## Crystals that contain mercury, mean nearest-neighbour distance and density

For 10 crystals that contain mercury I ran MACE-MPA-0 calculations in MACE 0.3.16 to get the mean nearest-neighbour distance and density. The values are in the table. I took the mean atomic mass from the formula, not from the calculations.

```json
[
  {"crystal": "Ag5HgSbO6 (P-31c)", "mean nearest-neighbour distance (Å)": 2.1326, "mean atomic mass (u)": 73.7, "density (g/cm³)": 8.052},
  {"crystal": "Zn2Hg2SeS3 (Pm)", "mean nearest-neighbour distance (Å)": 2.4495, "mean atomic mass (u)": 88.4, "density (g/cm³)": 6.053},
  {"crystal": "Mg5HgTe6 (P3m1)", "mean nearest-neighbour distance (Å)": 2.8199, "mean atomic mass (u)": 90.6, "density (g/cm³)": 4.297},
  {"crystal": "HgPtO2 (R-3m)", "mean nearest-neighbour distance (Å)": 2.0324, "mean atomic mass (u)": 106.9, "density (g/cm³)": 11.432},
  {"crystal": "HgO (rock salt)", "mean nearest-neighbour distance (Å)": 2.4677, "mean atomic mass (u)": 108.3, "density (g/cm³)": 11.967},
  {"crystal": "BeCdHgTe3 (P3m1)", "mean nearest-neighbour distance (Å)": 2.6654, "mean atomic mass (u)": 117.5, "density (g/cm³)": 6.089},
  {"crystal": "MgHg3Se4 (Pm)", "mean nearest-neighbour distance (Å)": 2.6635, "mean atomic mass (u)": 117.7, "density (g/cm³)": 6.508},
  {"crystal": "CdHg3Te2S2 (P4/mmm)", "mean nearest-neighbour distance (Å)": 2.8536, "mean atomic mass (u)": 129.2, "density (g/cm³)": 8.286},
  {"crystal": "Cd2HgTe3 (C222)", "mean nearest-neighbour distance (Å)": 2.8792, "mean atomic mass (u)": 134.7, "density (g/cm³)": 6.066},
  {"crystal": "Hg5Te4S (R3m)", "mean nearest-neighbour distance (Å)": 2.7955, "mean atomic mass (u)": 154.5, "density (g/cm³)": 7.310}
]
```

The mean nearest-neighbour distance runs from 2.0324 Å for HgPtO2 up to 2.8792 Å for Cd2HgTe3. As a rough rule, a larger mean nearest-neighbour distance comes with a higher mean atomic mass in these crystals.

Mg5HgTe6 and MgHg3Se4 do not fit the trend: mean nearest-neighbour distance 2.8199 Å against 2.6635 Å, yet mean atomic mass 90.6 u against 117.7 u, so the mean atomic mass of Mg5HgTe6 is lower. Mg5HgTe6 and CdHg3Te2S2 have nearly the same mean nearest-neighbour distance (2.8199 Å and 2.8536 Å), but clearly different mean atomic masses (90.6 u and 129.2 u). A caveat: calculations of this kind don't show which of these crystals can be made, and a few exist only in theory.